Using VASP and PBEsol, we determined the work function and surface energy of 11 films with (11-20) faces that contain selenium. The table summarizes these results.

| crystal | crystal structure | film | work function (eV) | surface energy (J/m²) |
|---|---|---|---|---|
| CoSe(11-20) | NiAs type | 3.5 Å | 4.5 | 0.169 |
| In3TeSeS(11-20) | P3m1 | 4.1 Å | 4.7 | 0.268 |
| SnPb2Se3(11-20) | P-3m1 | 10.7 Å | 4.3 | 0.485 |
| Ga2TeSe(11-20) | R-3m | 5.9 Å | 4.7 | 0.494 |
| YbTlSeS(11-20) | R3m | 4.0 Å | 5.2 | 0.511 |
| Pb2TeSe(11-20) | R-3m | 6.7 Å | 4.4 | 0.538 |
| Pb5Se2S3(11-20) | R-3m | 6.3 Å | 4.3 | 0.607 |
| Mg3ZnSe4(11-20) | R-3m | 5.7 Å | 4.6 | 0.875 |
| TaPbSe2(11-20) | P-6m2 | 8.5 Å | 4.2 | 0.989 |
| ScSe(11-20) | NiAs type | 7.5 Å | 3.3 | 1.012 |
| HfSe(11-20) | WC type | 5.2 Å | 3.7 | 1.528 |

Among these crystals, the work function was largest for YbTlSeS(11-20), with 5.2 eV, and smallest for ScSe(11-20), with 3.3 eV. The work function tended to fall as the surface energy rose. Against this tendency, the surface energy of YbTlSeS(11-20) (0.511 J/m²) exceeded that of CoSe(11-20) (0.169 J/m²), while the work function of YbTlSeS(11-20), at 5.2 eV, was larger than that of CoSe(11-20), at 4.5 eV.